Calculated density of states near the Fermi level and work function for films with (110) faces

The density of states near the Fermi level and work function of 10 films with (110) faces were calculated with PBE in SIESTA and are gathered in the table that follows. All structures were first relaxed with LDA, and the properties were then calculated on those geometries.

| crystal | crystal structure | film | DOS within 0.2 eV of the Fermi level (states/eV per atom) | work function (eV) |
|---|---|---|---|---|
| MnIr(110) | P4/mmm | 3.7 Å | 1.453 | 4.7 |
| Ru(110) | fcc | 13.2 Å | 1.137 | 4.1 |
| Fe2CoNi(110) | P4/mmm | 5.1 Å | 1.127 | 4.4 |
| MnCo2Si(110) | Heusler | 3.9 Å | 0.884 | 4.5 |
| Mo(110) | bcc | 19.8 Å | 0.753 | 4.2 |
| Fe3NiB2(110) | Fmm2 | 5.3 Å | 0.746 | 4.3 |
| TiNiCu(110) | I4mm | 8.7 Å | 0.571 | 4.3 |
| HgPd(110) | – | 11 Å, Hg at the surface | 0.355 | 3.9 |
| AlAu2(110) | I4/mmm | 11.7 Å | 0.235 | 4.6 |
| NiPtSi2(110) | P4mm | 9.2 Å | 0.210 | 4.7 |

Plotted against each other, the work function and the density of states near the Fermi level of these crystals scatter without a clear trend. Of the crystals in the table, MnIr(110) has the highest density of states near the Fermi level, at 1.453 states/eV per atom, and NiPtSi2(110) has the lowest, at 0.210 states/eV per atom.